Gallium-doped crystals that contain oxygen: calculated distance to the site's neighbours, change in volume per atom and maximum gap near the Fermi level

We report the distance to the site's neighbours, change in volume per atom and maximum gap near the Fermi level of 16 gallium-doped crystals that contain oxygen, calculated at the PBE level with VASP.

\begin{tabular}{lrrrrr}
\hline
crystal & crystal structure & defect & mean distance to neighbours (Å) & change in volume (\%) & max. gap near the Fermi level (eV) \\
\hline
MgSn2O3 & P2\_1/m & Ga-doped, cell of 24 atoms & 2.0663 & -1.75 & 0.23 \\
BaSrZrTiO6 & F-43m & Ga-doped, cell of 40 atoms & 2.0637 & -1.54 & 2.49 \\
PbTiO3 & P4mm & Ga-doped, cell of 30 atoms & 2.0482 & 0.22 & 1.13 \\
ScAlIn2O6 & R3 & Ga-doped, cell of 40 atoms & 2.0330 & 0.98 & 2.39 \\
HfSiGe2O8 & Pmmm & Ga-doped, cell of 36 atoms & 2.0207 & 0.85 & 1.68 \\
MgSiO3 & R32 & Ga-doped, cell of 40 atoms & 2.0111 & 2.20 & 4.51 \\
MgZnGe2O6 & R3 & Ga-doped, cell of 40 atoms & 1.9753 & 1.18 & 2.41 \\
In2CdO4 & spinel & Ga-doped, cell of 28 atoms & 1.9742 & -1.63 & 0.67 \\
SiGeO4 & P2\_1/c & Ga-doped, cell of 36 atoms & 1.9600 & 2.52 & 2.52 \\
MgCdO2 & P3m1 & Ga-doped, cell of 36 atoms & 1.9293 & 0.25 & 0.59 \\
MgZnO2 & R3m & Ga-doped, +3\% biaxial strain in the (0001) plane, cell of 28 atoms & 1.9287 & 0.47 & 1.47 \\
Mg2Zn5O7 & R3m & Ga-doped, cell of 42 atoms & 1.9199 & 0.63 & 0.58 \\
MgZn3O4 & P-4m2 & Ga-doped, cell of 32 atoms & 1.9149 & 0.64 & 1.08 \\
MgZn4O5 & Cm & Ga-doped, cell of 30 atoms & 1.9086 & 0.78 & 0.98 \\
MgZn2CdO4 & Pm & Ga-doped, cell of 32 atoms & 1.8992 & 0.36 & 0.79 \\
HfSiO4 & F-43m & Ga-doped, cell of 24 atoms & 1.8281 & 4.33 & 4.59 \\
\hline
\end{tabular}

The maximum gap near the Fermi level is largest for Ga-doped HfSiO4, at 4.59 eV, and smallest for Ga-doped MgSn2O3, at 0.23 eV. In broad terms, the maximum gap near the Fermi level tends to be larger where the change in volume per atom is larger. Ga-doped MgZn4O5 and Ga-doped BaSrZrTiO6 run counter to this tendency. The change in volume per atom of Ga-doped MgZn4O5 (0.78 %) exceeds that of Ga-doped BaSrZrTiO6 (-1.54 %), whereas the maximum gap near the Fermi level of Ga-doped MgZn4O5 (0.98 eV) is smaller than that of Ga-doped BaSrZrTiO6 (2.49 eV). A mean maximum gap near the Fermi level of 3.32 eV is obtained for the 4 crystals that contain silicon, as opposed to 1.23 eV for the rest of the set.